Calculated minimum direct gap, elastic constant C11 and Poisson's ratio for crystals that contain bismuth

Below, the minimum direct gap, elastic constant C11 and Poisson's ratio of 10 crystals that contain bismuth are shown. These values were obtained from PBE+D3(BJ) calculations in the unnamed plane-wave code. The mean atomic mass was not calculated here. It is given by the chemical formula alone.

<table>
<tr><th>crystal</th><th>structure</th><th>mean atomic mass (u)</th><th>minimum direct gap (eV)</th><th>C11 (GPa)</th><th>Poisson's ratio</th></tr>
<tr><td>LuBiS2O</td><td>P4/nmm</td><td>92.81</td><td>0.86</td><td>155</td><td>0.3185</td></tr>
<tr><td>NaBiSe2</td><td>R-3m</td><td>97.48</td><td>1.22</td><td>82</td><td>0.2485</td></tr>
<tr><td>Bi2Te3</td><td>R-3m</td><td>160.15</td><td>0.26</td><td>75</td><td>0.2464</td></tr>
<tr><td>TiBiO3</td><td>R-3</td><td>60.97</td><td>0.84</td><td>79</td><td>0.1810</td></tr>
<tr><td>BiF5</td><td>I4/m</td><td>50.66</td><td>2.34</td><td>14</td><td>0.2091</td></tr>
<tr><td>Bi2Se3</td><td>R-3m</td><td>130.97</td><td>0.16</td><td>86</td><td>0.2473</td></tr>
<tr><td>LaBiTe2O</td><td>P4/nmm</td><td>123.82</td><td>0.78</td><td>106</td><td>0.3404</td></tr>
<tr><td>BiSbTe2S</td><td>R3m</td><td>123.60</td><td>0.53</td><td>81</td><td>0.2516</td></tr>
<tr><td>LaBiI2O2</td><td>P4mm</td><td>105.61</td><td>1.93</td><td>101</td><td>0.2385</td></tr>
<tr><td>BiSbTe2Se</td><td>R3m</td><td>132.98</td><td>0.22</td><td>83</td><td>0.2435</td></tr>
</table>

The minimum direct gap ranges from 0.16 eV for Bi2Se3 to 2.34 eV for BiF5. A tendency is seen between minimum direct gap and mean atomic mass. Where the minimum direct gap is larger, the mean atomic mass is mostly lower. Against this tendency, the mean atomic mass of LaBiI2O2 (105.61 u) is higher than that of TiBiO3 (60.97 u), although LaBiI2O2 has a larger minimum direct gap (1.93 eV against 0.84 eV). A mean minimum direct gap of 0.45 eV is obtained for the 4 crystals that contain tellurium. The remaining crystals give 1.22 eV.